# Results for point defects in crystals that contain cobalt: defect formation energy and density of states near the Fermi level

Below are the defect formation energy and density of states near the Fermi level of 12 point defects in crystals that contain cobalt. They were calculated with GPAW, using PBE.

```
crystal,crystal structure,defect,defect formation energy (eV),DOS within 0.4 eV of the Fermi level (states/eV per atom)
CoIr,R-3m,"Co-on-Ir antisite, −1.5% biaxial strain in the (0001) plane, cell of 32 atoms",-0.3,1.4
YGa5Co,P4/mmm,"Y vacancy, cell of 27 atoms",2.8,0.4
CoNiSi4,R-3m,"Si-on-Ni antisite, cell of 24 atoms",3.1,0.3
ScTiCo4,F-43m,"Co vacancy, cell of 23 atoms",1.9,1.3
TaNbCo6,P4/mmm,"Co vacancy (next to 8 Co and 4 Nb), cell of 31 atoms",2.1,1.1
Al2CoRh,P4/mmm,"Al vacancy, cell of 31 atoms",2.8,0.3
NbAlCo2,P4/mmm,"Al-on-Nb antisite, cell of 32 atoms",-0.3,0.8
CoSi2,I4/mmm,"Si vacancy, −1.2% biaxial strain in the (001) plane, cell of 23 atoms",2.3,0.4
CoNi3Si8,Cmmm,"Si-on-Ni antisite (site 1 of 2), cell of 24 atoms",3.1,0.3
Al5Co,P2/m,"Co vacancy, +2% biaxial strain in the (001) plane, cell of 23 atoms",1.5,0.5
KIn9Co2,P6/mmm,"In vacancy (10-fold site), cell of 23 atoms",1.2,0.5
Ti3Co3Si2Ge,P-62m,"Ge-on-Si antisite, cell of 27 atoms",0.5,0.7
```

A higher defect formation energy generally went together with a lower density of states near the Fermi level. The Co vacancy in ScTiCo4 and the Ge-on-Si antisite in Ti3Co3Si2Ge did not follow this tendency. The Co vacancy in ScTiCo4 had the higher defect formation energy of the two (1.9 eV against 0.5 eV), but its density of states near the Fermi level of 1.3 states/eV per atom was higher than the 0.7 states/eV per atom of the Ge-on-Si antisite in Ti3Co3Si2Ge. Of the entries, 4 contain silicon. Their mean density of states near the Fermi level was 0.4 states/eV per atom, compared with 0.8 states/eV per atom for the others. Only neutral defects were considered, with energies for atoms exchanged with the pure elements.